I calculated the density and volume per atom of 13 crystals that contain silicon with PW91, using GPAW, and collected the results in the following table. No calculation was needed for the mean atomic mass, as it was obtained from the formula of each crystal.

| crystal | structure | mean atomic mass (u) | density (g/cm³) | volume per atom (Å³) |
|---|---|---|---|---|
| Cu2HgSiTe4 | I-42m | 108 | 6.254 | 28.750 |
| SiSn | Pmma | 73 | 4.423 | 27.559 |
| Si2GeSn | P-4m2 | 62 | 4.133 | 24.863 |
| SnGeSiC | R3m | 58 | 5.051 | 19.022 |
| ZrSi | CsCl type | 60 | 5.433 | 18.232 |
| HfSi2O6 | C222 | 37 | 3.498 | 17.439 |
| SiGe | I-4m2 | 50 | 4.806 | 17.401 |
| Ti4AlSi4Ge3 | C2 | 46 | 4.973 | 15.268 |
| TiSi2 | Fddd | 35 | 4.037 | 14.265 |
| TiMo2Si6 | C222 | 45 | 5.451 | 13.820 |
| TaSiC2 | P6_3mc | 58 | 7.755 | 12.476 |
| Si2CO6 | C222 | 18 | 2.548 | 11.888 |
| NiSi | CsCl type | 43 | 6.259 | 11.511 |

Crystals with a higher mean atomic mass tended to have a larger volume per atom as well. TaSiC2 and HfSi2O6 went against this. With 58 u, TaSiC2 had a higher mean atomic mass than HfSi2O6, which had 37 u. Even so, the volume per atom of TaSiC2, 12.476 Å³, was smaller than that of HfSi2O6, 17.439 Å³. The mean volume per atom was 23.815 Å³ for the 3 crystals that contain tin and 16.105 Å³ for the remaining ones. Volumes calculated with PW91 are usually a little larger than measured values, so the resulting densities are a little too low.